Crystals that contain indium and their calculated mean nearest-neighbour distance and density

For 8 crystals that contain indium, the mean nearest-neighbour distance and density were obtained from PBE+D3(BJ) calculations in CP2K and are collected in the following table. Unlike the other columns, the mean atomic mass is determined by the composition alone and was not calculated.

```
crystal      structure  mean nearest-neighbour distance (Å)  density (g/cm³)  mean atomic mass (u)
GaIn2As2P         Imm2                                2.525            5.167                 80.03
AlIn3Sb3N         Pmm2                                2.562            5.566                 93.84
Al2In2Sb3As       Amm2                                2.634            4.936                 90.48
InSn            P4/mmm                                3.285            7.176                116.76
Ga2In5As6N         R3m                                2.484            5.523                 84.08
InAgSe2          I-42d                                2.624            5.673                 95.16
AlGaInAs3           Cm                                2.487            4.882                 72.72
InP               R-3m                                2.395            4.669                 72.90
```

In most cases, the mean nearest-neighbour distance is larger where the mean atomic mass is higher. This tendency does not hold for AlIn3Sb3N and Al2In2Sb3As. Although AlIn3Sb3N has the higher mean atomic mass of the two (93.84 u against 90.48 u), its mean nearest-neighbour distance, 2.562 Å, is smaller than that of Al2In2Sb3As, 2.634 Å. The smallest mean nearest-neighbour distance is obtained for InP, with 2.395 Å, and the largest for InSn, with 3.285 Å.